Work function and density of states near the Fermi level for a set of sheets that contain titanium

For 7 sheets that contain titanium, the table gives work function and density of states near the Fermi level as calculated with LDA in SIESTA. Relaxation of the structures was done separately, with PBE+D3(BJ).

```
crystal,form,work function (eV),DOS within 0.2 eV of the Fermi level (states/eV per atom)
Ti2PTe2,2 layers,5.142,0.490
TiSe2,3 layers,5.729,0.296
TiVS4,single layer,5.853,0.590
TiSn2Se6,2 layers,5.904,0.283
TiSnSe4,2 layers,5.931,0.233
TiS2,4 layers,6.090,0.189
Ti2Sn2SeS7,2 layers,6.370,0.191
```

As a rule, where the density of states near the Fermi level is higher, the work function is smaller. Against this tendency, TiVS4 has a higher density of states near the Fermi level than Ti2PTe2 (0.590 states/eV per atom against 0.490 states/eV per atom) and yet a larger work function (5.853 eV against 5.142 eV). Averaged over the 4 crystals that contain selenium, the density of states near the Fermi level is 0.251 states/eV per atom, against 0.423 states/eV per atom for the others.